**Band gaps for a set of crystals of two elements**

Values of band gaps were computed with HSE03 in VASP for 13 crystals of two elements. They are listed below. The geometries were taken from earlier relaxations with PBEsol. The column of mean atomic mass is derived from the formula of each crystal rather than calculated.

```
crystal  structure  mean atomic mass (u)  band gap (eV)
Si3N4        I-43d                 20.04            5.3
TiO2      P4_2/nmc                 26.62            3.7
TiO2          Pbca                 26.62            3.5
VO2       P4_2/mnm                 27.65            0.0
FeN         I4/mmm                 34.93            0.0
MoO2      P4_2/mnm                 42.65            0.0
CoSi         P2_13                 43.51            0.0
YCl3        P6_3/m                 48.81            5.1
SiGe          Imm2                 50.36            0.8
MoSi2       P6_222                 50.71            0.4
Li3Bi        Fm-3m                 57.45            0.7
SrS      rock salt                 59.84            3.2
OsSe2         Pnnm                116.06            0.8
```

No clear relation between the band gap and the mean atomic mass can be seen in this table.